Here you'll find 7 films with (11-20) faces. For each, the electron affinity, ionisation energy and band gap were calculated with HISS in the unnamed plane-wave code. The crystal structures were relaxed with r2SCAN before these calculations.

| crystal | crystal structure | film | electron affinity (eV) | ionisation energy (eV) | band gap (eV) |
|---|---|---|---|---|---|
| Al3GaP2N2(11-20) | P3m1 | 3.5 Å | 2.770 | 6.71 | 3.94 |
| MgZn2N2(11-20) | P-3m1 | 9.9 Å | 3.091 | 5.21 | 2.12 |
| Ga4BSb2As3(11-20) | R3m | 4.0 Å | 3.568 | 5.75 | 2.18 |
| PbTe(11-20) | NiAs type | 13.5 Å | 3.812 | 4.86 | 1.05 |
| Al3InBAs5(11-20) | R3m | 5.9 Å | 4.436 | 5.22 | 0.79 |
| CuSiAsS(11-20) | R3m | 9.4 Å | 4.766 | 6.01 | 1.24 |
| MnNiF6(11-20) | R-3 | 9.9 Å | 9.002 | 9.79 | 0.79 |

There is a general tendency here: the electron affinity is mostly smaller where the band gap is larger. Compare Ga4BSb2As3(11-20) with MgZn2N2(11-20). Although the band gap of Ga4BSb2As3(11-20) is larger (2.18 eV against 2.12 eV), its electron affinity is larger, at 3.568 eV against 3.091 eV.